### Table of maximum instantaneous d-shell moment and quasiparticle mass enhancement for crystals that contain iron

In this exercise we work with 11 crystals that contain iron, whose maximum instantaneous d-shell moment and quasiparticle mass enhancement were computed at the PBEsol+DMFT level in w2dynamics 1.1.5 on the bands of Quantum ESPRESSO 7.5. Before these calculations, all structures were relaxed with a different method, r2SCAN. DMFT describes the paramagnet at 600 K.

```json
[
  {"crystal": "Fe7Cu", "structure": "Fm-3m", "max. instantaneous moment of a d shell (μB)": 2.43, "mass enhancement": 4.79},
  {"crystal": "Fe2Sn3Pb", "structure": "Fmm2", "max. instantaneous moment of a d shell (μB)": 2.29, "mass enhancement": 4.67},
  {"crystal": "FeGePb", "structure": "Ima2", "max. instantaneous moment of a d shell (μB)": 2.33, "mass enhancement": 4.64},
  {"crystal": "FeGePb", "structure": "P4/mbm", "max. instantaneous moment of a d shell (μB)": 2.28, "mass enhancement": 4.19},
  {"crystal": "LaFeCo", "structure": "Imma", "max. instantaneous moment of a d shell (μB)": 2.44, "mass enhancement": 3.76},
  {"crystal": "ZrFeCo", "structure": "Imma", "max. instantaneous moment of a d shell (μB)": 2.07, "mass enhancement": 2.10},
  {"crystal": "FeRu5Sn6", "structure": "C2/m", "max. instantaneous moment of a d shell (μB)": 2.77, "mass enhancement": 1.87},
  {"crystal": "Fe2SiGe", "structure": "P2_1", "max. instantaneous moment of a d shell (μB)": 1.73, "mass enhancement": 1.69},
  {"crystal": "AlFe5Si4", "structure": "P4/mmm", "max. instantaneous moment of a d shell (μB)": 1.56, "mass enhancement": 1.26},
  {"crystal": "Ga4FeIr3", "structure": "Im-3m", "max. instantaneous moment of a d shell (μB)": 1.70, "mass enhancement": 1.20},
  {"crystal": "Sc2Al4FeGe2", "structure": "I4/mmm", "max. instantaneous moment of a d shell (μB)": 1.60, "mass enhancement": 1.11}
]
```

The maximum instantaneous d-shell moment ranges from 1.56 μB for AlFe5Si4 up to 2.77 μB for FeRu5Sn6. As a rule, though not without exceptions, a larger quasiparticle mass enhancement goes together with a larger maximum instantaneous d-shell moment in this table. Fe2Sn3Pb runs against this trend. Its quasiparticle mass enhancement is larger than that of FeRu5Sn6 (4.67 against 1.87), yet its maximum instantaneous d-shell moment is smaller (2.29 μB against 2.77 μB).